Here we list elastic constant C33 and longitudinal speed of sound for 16 crystals of three elements. The calculations used SevenNet-0 and were run in SevenNet.

| crystal | structure | C33 (GPa) | longitudinal speed of sound (km/s) |
|---|---|---|---|
| HfVO4 | R-3m | 350.26 | 6.7 |
| TiMoN2 | R-3m | 542.71 | 8.6 |
| SnPb3Te4 | P4/mmm | 100.09 | 3.0 |
| AlCoNi | P3m1 | 262.06 | 5.9 |
| HfTi4N4 | I4/m | 477.72 | 7.4 |
| Ga5InAs6 | R3 | 103.30 | 4.1 |
| Hf2PC | P-3m1 | 294.17 | 4.9 |
| Ga2AsP | R3m | 114.45 | 4.8 |
| ScNiGe | P-62m | 173.69 | 5.4 |
| Co2CuPd | P4mm | 153.96 | 4.7 |
| Hg6SeS5 | P3m1 | 70.24 | 2.9 |
| AlCoAu | P3m1 | 247.22 | 4.5 |
| TaVC | P3m1 | 327.93 | 5.4 |
| Cd2SnSe3 | P-3m1 | 84.86 | 3.7 |
| AlGa2N3 | P3m1 | 367.20 | 7.8 |
| ZrNb3N4 | P-6m2 | 490.19 | 7.4 |

TiMoN2 has the highest longitudinal speed of sound in the table, 8.6 km/s. Hg6SeS5 has the lowest longitudinal speed of sound, 2.9 km/s. In most cases, the longitudinal speed of sound is higher where the elastic constant C33 is higher. This is a tendency, not a rule. Compare AlCoAu and Ga2AsP. AlCoAu has the higher elastic constant C33, 247.22 GPa against 114.45 GPa. But its longitudinal speed of sound is lower, 4.5 km/s against 4.8 km/s. Mean longitudinal speed of sound: 7.8 km/s for the 4 crystals that contain nitrogen, 4.7 km/s for the others.